Debye temperature, formation energy and density of crystals of three elements

Below are Debye temperature, formation energy and density for 10 crystals of three elements. They come from calculations with MACE-MPA-0, carried out in MACE 0.3.16. The mean atomic mass column comes from the formulas, not from the calculations.

| crystal | structure | mean atomic mass (u) | elastic Debye temperature (K) | formation energy (eV/atom) | density (g/cm³) |
|---|---|---|---|---|---|
| GeC3O8 | C2 | 20 | 678.0 | -1.165 | 3.5 |
| Na5In3O4 | I4/mmm | 44 | 339.3 | -1.028 | 4.2 |
| Ga2GeS | I-42d | 61 | 266.9 | -0.281 | 4.4 |
| Ni3PdSi8 | Cmmm | 42 | 357.0 | -0.292 | 4.9 |
| AlInO3 | Imma | 38 | 595.8 | -2.361 | 6.1 |
| TiNb2N3 | P-3m1 | 46 | 600.4 | -1.240 | 7.3 |
| ZrMoN2 | P-3m1 | 54 | 555.4 | -0.744 | 7.8 |
| Ag8SbAs3 | Amm2 | 101 | 146.5 | 0.094 | 8.4 |
| TiTaGe2 | Immm | 94 | 339.0 | -0.293 | 9.4 |
| AuPd5C2 | C2 | 94 | 226.3 | 0.335 | 11.3 |

The highest Debye temperature in the table belongs to GeC3O8 (678.0 K), the lowest to Ag8SbAs3 (146.5 K). In most pairs of crystals, the one with the higher formation energy has the lower Debye temperature. The tendency does not hold for GeC3O8 and AlInO3. Although GeC3O8 has the higher formation energy, -1.165 eV/atom compared with -2.361 eV/atom, its Debye temperature of 678.0 K is higher than the 595.8 K of AlInO3.